# Calculated mean nearest-neighbour distance and density of crystals of space group Pm that contain nitrogen

For 11 crystals of space group Pm that contain nitrogen, the mean nearest-neighbour distance and density are given in the following table. The values were obtained from calculations with PBE in the unnamed code. The mean atomic mass is not calculated in the same way as the other columns. It is obtained from the formula alone.

| crystal | mean nearest-neighbour distance (Å) | density (g/cm³) | mean atomic mass (u) |
|---|---|---|---|
| Si3Ge3N8 | 1.772 | 4.2 | 29.59 |
| Mg2SiSnN4 | 1.883 | 4.1 | 31.43 |
| AlGaPN | 2.059 | 3.7 | 35.42 |
| Si4GePbN8 | 1.781 | 4.9 | 36.02 |
| YGa3N4 | 1.987 | 5.5 | 44.26 |
| AlGa2InPN3 | 2.032 | 5.0 | 44.28 |
| AlGaIn2N4 | 1.991 | 5.9 | 47.80 |
| GeSn5N8 | 1.998 | 5.7 | 55.59 |
| V3Bi3N8 | 1.942 | 6.3 | 63.70 |
| ZrHfCN | 2.291 | 9.9 | 73.93 |
| Hf5GeN8 | 2.009 | 8.2 | 76.94 |

The lowest density in this set, 3.7 g/cm³, belongs to AlGaPN, and the highest density, 9.9 g/cm³, belongs to ZrHfCN. It can be seen that density and mean atomic mass mostly rise together: the crystals with a higher density usually have a higher mean atomic mass. The trend does not hold everywhere. Compared with AlGaPN, Si3Ge3N8 has a higher density (4.2 g/cm³ against 3.7 g/cm³), but its mean atomic mass is lower (29.59 u against 35.42 u). Density is mean atomic mass divided by volume per atom. AlGaPN has the heavier atoms, but its volume per atom of 15.73 Å³ exceeds the 11.64 Å³ of Si3Ge3N8, and this makes AlGaPN the less dense crystal.